Below are 6 point defects in crystals that contain sulfur with their maximum shift of a host atom and outward shift of the neighbours. The values come from calculations with rVV10, run in VASP.

| crystal | crystal structure | defect | max. shift of a host atom (Å) | mean outward shift of neighbours (Å) |
|---|---|---|---|---|
| Mo2Te3S | P3m1 | S vacancy, cell of 23 atoms | 0.145 | 0.0 |
| WS2 | P6_3/mmc | W vacancy, cell of 23 atoms | 0.092 | 0.0 |
| Mo2TeSeS2 | P3m1 | Mo vacancy (site 4 of 4), cell of 35 atoms | 0.215 | 0.1 |
| MoSeS | P-6m2 | Mo vacancy (next to 6 Se), cell of 23 atoms | 0.069 | -0.1 |
| SnPS3 | Pc | Sn vacancy (9-fold site), cell of 39 atoms | 0.561 | 0.0 |
| MoTeS | P3m1 | S vacancy (site 3 of 4), cell of 35 atoms | 1.405 | 0.4 |

The outward shift of the neighbours is largest for the S vacancy in MoTeS (0.4 Å) and smallest for the Mo vacancy in MoSeS (-0.1 Å). Crystals with a larger maximum shift of a host atom mostly have a larger outward shift of the neighbours. The Sn vacancy in SnPS3 is an exception. Its maximum shift of a host atom is larger than that of the Mo vacancy in Mo2TeSeS2 (0.561 Å against 0.215 Å). But its outward shift of the neighbours is smaller: 0.0 Å against 0.1 Å. The mean outward shift of the neighbours is 0.2 Å for the crystals that contain tellurium. There are 3 of them. The mean for all other crystals is 0.0 Å.